The table below gives the linear thermal expansion coefficient at 300 K and transverse speed of sound of 9 crystals that contain magnesium, calculated with PET-OMAD-S in UPET.

| crystal | linear thermal expansion at 300 K (×10⁻⁶/K) | transverse speed of sound (km/s) |
|---|---|---|
| Mg3ZnO4 (Cm) | 3.5 | 3.417 |
| MgTiB4 (Pmmm) | 6.1 | 7.150 |
| MgTiS3 (R-3) | 11.8 | 3.230 |
| Mg4AuRh3 (Im-3m) | 13.6 | 2.524 |
| Ca3MgGe2 (Pn-3m) | 14.2 | 2.595 |
| Mg2AuRh (P4/mmm) | 15.4 | 1.946 |
| KMgH3 (cubic perovskite) | 16.1 | 4.262 |
| Mg3Bi2 (P-3m1) | 16.1 | 1.657 |
| Mg2AgAuSb2 (P-4m2) | 18.2 | 1.578 |

There is a general tendency for the transverse speed of sound to be lower where the linear thermal expansion coefficient at 300 K is larger. An exception can be seen in KMgH3, whose linear thermal expansion coefficient at 300 K (16.1 ×10⁻⁶/K) is larger than that of Mg4AuRh3 (13.6 ×10⁻⁶/K), while its transverse speed of sound (4.262 km/s) is higher than that of Mg4AuRh3 (2.524 km/s).